## Electron affinity, ionisation energy and band gap of films that contain tellurium

The data set contains 7 films that contain tellurium. For each, the electron affinity, ionisation energy and band gap were calculated with RPBE, using SIESTA 5.4.2. Before the present calculations, each structure was relaxed with PBEsol.

\begin{tabular}{lrrrrr}
\hline
crystal & crystal structure & film & electron affinity (eV) & ionisation energy (eV) & band gap (eV) \\
\hline
LiGaTe2(11-20) & R3m & 4.3 Å & 3.3 & 5.67 & 2.35 \\
Mg5TeS4(11-20) & R-3m & 3.8 Å & 2.9 & 4.98 & 2.11 \\
ZnCdHgTe3(100) & Imm2 & 6.7 Å & 3.4 & 4.94 & 1.53 \\
CdHgTeSe(11-20) & R3m & 6.7 Å & 3.8 & 5.14 & 1.30 \\
KAg2SbTe4(100) & I-42m & 11.0 Å & 3.9 & 4.49 & 0.54 \\
GeTe(11-20) & R3m & 6.2 Å & 4.0 & 4.47 & 0.50 \\
ReMoTe2S2(110) & Imm2 & 10.0 Å & 4.3 & 4.45 & 0.20 \\
\hline
\end{tabular}

The ionisation energy ranges from 4.45 eV for ReMoTe2S2(110) to 5.67 eV for LiGaTe2(11-20). As a tendency, the band gap is larger for crystals whose ionisation energy is higher. The tendency does not hold for CdHgTeSe(11-20) and Mg5TeS4(11-20). Although the ionisation energy of CdHgTeSe(11-20) is higher (5.14 eV compared with 4.98 eV), its band gap, 1.30 eV, is smaller than that of Mg5TeS4(11-20), 2.11 eV.